Below you will find 10 films with (11-20) faces. Their electron affinity and minimum direct gap were calculated with HSE06@PBE, and GPAW 26.7.0 was the program used. Before these calculations, the crystal structures had been relaxed with r2SCAN.

| crystal | crystal structure | film | electron affinity (eV) | minimum direct gap (eV) |
|---|---|---|---|---|
| KClO3(11-20) | R3m | 8.6 Å | 0.81 | 7.018 |
| KBiS2(11-20) | R-3m | 4.2 Å | 1.90 | 3.167 |
| NaBiF4(11-20) | R-3m | 6.0 Å | 2.14 | 5.259 |
| Tl3AsSe3(11-20) | R3m | 9.8 Å | 3.26 | 1.851 |
| In2AsP(11-20) | R3m | 4.2 Å | 3.31 | 2.341 |
| MgCdTe2(11-20) | R3m | 9.2 Å | 3.41 | 2.598 |
| SrGaSiH(11-20) | P3m1 | 6.3 Å | 3.72 | 0.981 |
| HgPbS2(11-20) | R3m | 6.1 Å | 3.76 | 2.236 |
| GeTe(11-20) | R3m | 4.2 Å | 3.86 | 1.229 |
| AlGa2AsP2(11-20) | P3m1 | 7.9 Å | 3.88 | 2.230 |

Among these crystals, KClO3(11-20) has the largest minimum direct gap (7.018 eV). The smallest value, 0.981 eV, is found for SrGaSiH(11-20). Next, compare electron affinity and minimum direct gap. In this table, a larger electron affinity usually goes along with a smaller minimum direct gap. Looking closely, AlGa2AsP2(11-20) and SrGaSiH(11-20) do not fit the pattern. The electron affinity is 3.88 eV for AlGa2AsP2(11-20) and 3.72 eV for SrGaSiH(11-20), while the minimum direct gap is 2.230 eV for AlGa2AsP2(11-20) and 0.981 eV for SrGaSiH(11-20), so the minimum direct gap of AlGa2AsP2(11-20) is larger.